Calculations with r2SCAN+rVV10 in VASP yield the mean nearest-neighbour distance and density of 12 crystals of space group Pm-3m, which the table collects. The mean atomic mass requires no calculation of the crystal. It follows from the formula alone.

```
crystal,mean nearest-neighbour distance (Å),mean atomic mass (u),density (g/cm³)
Bi,3.241,209.0,10.196
Ca3PbO,2.618,68.7,5.043
Ca3SnO,2.606,51.0,3.796
Ca3GeO,2.546,41.8,3.335
Sc3BBi,2.529,70.9,5.781
Si,2.525,28.1,2.897
Na8SO3,2.465,22.0,2.306
P,2.428,31.0,3.592
Y3InN4,2.420,54.7,6.405
Sc3AlN4,2.207,27.2,4.206
Fe4N,2.052,47.5,7.244
PrB6,1.840,29.4,4.892
```

- On the whole, a higher mean atomic mass goes with a higher density.
- Compare Ca3PbO and Fe4N: the first has the higher mean atomic mass, 68.7 u against 47.5 u, but its density is lower, 5.043 g/cm³ against 7.244 g/cm³.
- That Ca3PbO is less dense than Fe4N although its atoms are heavier is explained by the space they occupy. Each atom of Ca3PbO takes 22.62 Å³, each atom of Fe4N only 10.88 Å³.
- Ca3GeO and Sc3AlN4 form a second exception: Ca3GeO has the higher mean atomic mass (41.8 u against 27.2 u), yet its density is lower (3.335 g/cm³ against 4.206 g/cm³).
- Since density is mean atomic mass over volume per atom, Ca3GeO can fall below Sc3AlN4 in density despite its heavier atoms. Its atoms occupy more room, at 20.80 Å³ compared with 10.75 Å³.
- The density ranges from 2.306 g/cm³ for Na8SO3 to 10.196 g/cm³ for Bi.